Density, elastic constant C44 and Debye temperature of crystals that contain aluminium

This table covers 13 crystals that contain aluminium. For each, the density, elastic constant C44 and Debye temperature were computed with MACE-MPA-0. MACE was used.

| crystal | density (g/cm³) | C44 (GPa) | elastic Debye temperature (K) |
|---|---|---|---|
| Hf2AlC (P6_3/mmc) | 9.9 | 97.9 | 399.95 |
| Al2CuRh3 (P4/mmm) | 8.8 | 117.6 | 462.45 |
| LuAl2BiO6 (P4/mmm) | 8.5 | 128.9 | 558.68 |
| ScAlBi2O6 (P4/mmm) | 7.9 | 84.1 | 475.32 |
| MnZn2Al2Ni3 (P4/mmm) | 7.0 | 111.0 | 362.69 |
| Zr3Al3Cu2Pd (P-62m) | 6.3 | 71.2 | 375.30 |
| AlGaInN3 (P3m1) | 5.6 | 66.8 | 543.06 |
| Al3NiAg (R3m) | 5.4 | 34.0 | 327.91 |
| AlIn2As2P (P3m1) | 4.6 | 22.1 | 265.43 |
| ScZn2Al3O8 (R-3m) | 4.4 | 73.6 | 674.48 |
| MgAlGaSe4 (R3m) | 4.2 | 10.4 | 222.94 |
| AlN (rock salt) | 4.1 | 293.1 | 1189.71 |
| TiAl (P4/mmm) | 3.8 | 117.4 | 562.44 |

The density ranges from 3.8 g/cm³ for TiAl to 9.9 g/cm³ for Hf2AlC. The density and the elastic constant C44 are not related in any clear way here.